This table gives the volume per atom and density of 15 elemental crystals, as obtained from vdW-DF-cx calculations carried out in SIESTA.

| crystal | volume per atom (Å³) | density (g/cm³) |
|---|---|---|
| Li (R-3m) | 20.9 | 0.552 |
| Si (I4_1/amd) | 15.5 | 3.004 |
| S (Cmmm) | 16.9 | 3.146 |
| Se (Pm-3m) | 22.9 | 5.735 |
| Sb (R-3m) | 31.1 | 6.503 |
| Te (Pm-3m) | 32.4 | 6.533 |
| Zn (hcp) | 13.5 | 8.017 |
| Nb (fcc) | 18.3 | 8.448 |
| Ni (fcc) | 10.5 | 9.247 |
| Co (fcc) | 10.5 | 9.301 |
| Bi (Pm-3m) | 33.9 | 10.243 |
| Ag (hcp) | 17.1 | 10.451 |
| Hf (hcp) | 21.8 | 13.621 |
| Ta (fcc) | 18.4 | 16.358 |
| Au (hcp) | 17.6 | 18.542 |

The density does not follow the volume per atom in any obvious way here. Density equals mean atomic mass over volume per atom. If these are given in u and Å³, the factor 1.6605 converts the ratio to g/cm³. S and Ag have nearly the same volume per atom (16.9 Å³ and 17.1 Å³), but their density differs clearly: 3.146 g/cm³ for S and 10.451 g/cm³ for Ag.